# Outward shift of the neighbours and maximum gap near the Fermi level computed for point defects in crystals that contain aluminium

We calculate the outward shift of the neighbours and maximum gap near the Fermi level of 11 point defects in crystals that contain aluminium with PBE in VASP 6.6.1, and the following table reports the results.

| crystal | crystal structure | defect | mean outward shift of neighbours (Å) | max. gap near the Fermi level (eV) |
|---|---|---|---|---|
| BaAl4PbTe8 | P422 | Te vacancy, cell of 27 atoms | -0.248 | 1.273 |
| GaAlN2 | P3m1 | Ga-on-Al antisite, cell of 36 atoms | 0.054 | 2.642 |
| Al3InN4 | P3m1 | N vacancy (site 2 of 4), cell of 31 atoms | 0.061 | 1.073 |
| Al2Ga4As3P3 | Cm | Ga vacancy (site 1 of 4), cell of 35 atoms | -0.197 | 0.912 |
| Al2Ga4Sb3P3 | P-4m2 | Ga vacancy (site 2 of 2), cell of 23 atoms | -0.346 | 0.307 |
| Al3InAs4 | P-4m2 | Al vacancy (site 2 of 2), cell of 31 atoms | -0.064 | 0.827 |
| AlGa4InN6 | P3m1 | Ga vacancy (site 1 of 4), cell of 35 atoms | 0.269 | 0.301 |
| AlIn2P3 | P3m1 | In vacancy (site 1 of 2), cell of 23 atoms | -0.233 | 1.023 |
| Sc2AlInO6 | R3 | In vacancy, cell of 39 atoms | 0.164 | 3.387 |
| AlGa3O6 | Cm | Ga vacancy (site 1 of 3), cell of 29 atoms | 0.175 | 2.529 |
| Al4As3P | Pmm2 | As-on-Al antisite (next to 4 As), cell of 32 atoms | 0.141 | 0.476 |

In this table the outward shift of the neighbours and the maximum gap near the Fermi level show no clear relation. If we separate the 4 crystals that contain phosphorus from the rest, their mean outward shift of the neighbours is -0.159 Å, against 0.059 Å for the remainder.